The table below lists the volume per atom, formation energy and band gap of 14 crystals of space group R3, all calculated with PBE+D3(BJ) in VASP 6.6.1.

```
crystal     volume per atom (Å³)  formation energy (eV/atom)  band gap (eV)
ScSbI6                    38.832                       −1.13          2.103
CdGeBr6                   29.552                       −0.82          1.294
ZrHfTiTe6                 27.404                       −0.79          0.000
GaIn3Se6                  24.658                       −0.45          0.000
Sn3Se4S2                  24.565                       −0.41          0.594
TiSn2Se3S3                23.068                       −0.64          0.000
TiNiCl6                   22.299                       −1.29          1.293
SnP2S6                    22.019                       −0.39          1.214
InBAs2                    21.968                        0.39          0.000
Zn2GeSnS6                 19.029                       −0.46          0.233
AlGa2InS6                 18.794                       −0.77          0.952
ZnCdP2O6                  14.957                       −1.47          1.517
AlGaBi2O6                 11.636                       −1.90          2.954
AlBN2                     10.780                       −0.93          2.090
```

In most rows, the band gap is smaller when the formation energy is higher. This is a tendency rather than a strict rule. Compare SnP2S6 and ZrHfTiTe6. SnP2S6 has the higher formation energy, −0.39 eV/atom against −0.79 eV/atom. But its band gap, 1.214 eV, is larger than the 0.000 eV of ZrHfTiTe6. Among the crystals, 3 contain aluminium. Their band gap averages 1.999 eV, and that of the other crystals averages 0.750 eV.